### Worked example with crystals of the CsCl type and their lattice parameter a and elastic constant C12

For this exercise we took 11 crystals of the CsCl type and calculated their lattice parameter a and elastic constant C12 with LDA, using GPAW 26.7.0. The results are in the table.

```
crystal	a (Å)	C12 (GPa)
CaCd	3.70	34
GaRu	2.97	191
CdAg	3.26	113
ScCd	3.43	75
GaAg	3.19	105
VFe	2.81	243
AlFe	2.82	156
AlCu	2.93	142
LiIn	3.29	34
LuZn	3.38	67
AlCo	2.80	153
```

Two crystals with nearly equal lattice parameter a were VFe and AlCo (2.81 Å and 2.80 Å). Even so, the elastic constant C12 of VFe was 243 GPa and that of AlCo was 153 GPa. The lattice parameter a and the elastic constant C12 tended to move in opposite directions. Crystals whose lattice parameter a was larger mostly had an elastic constant C12 that was lower. The trend did not hold for every pair. GaRu had the larger lattice parameter a (2.97 Å against 2.80 Å), yet its elastic constant C12 (191 GPa) was higher than that of AlCo (153 GPa).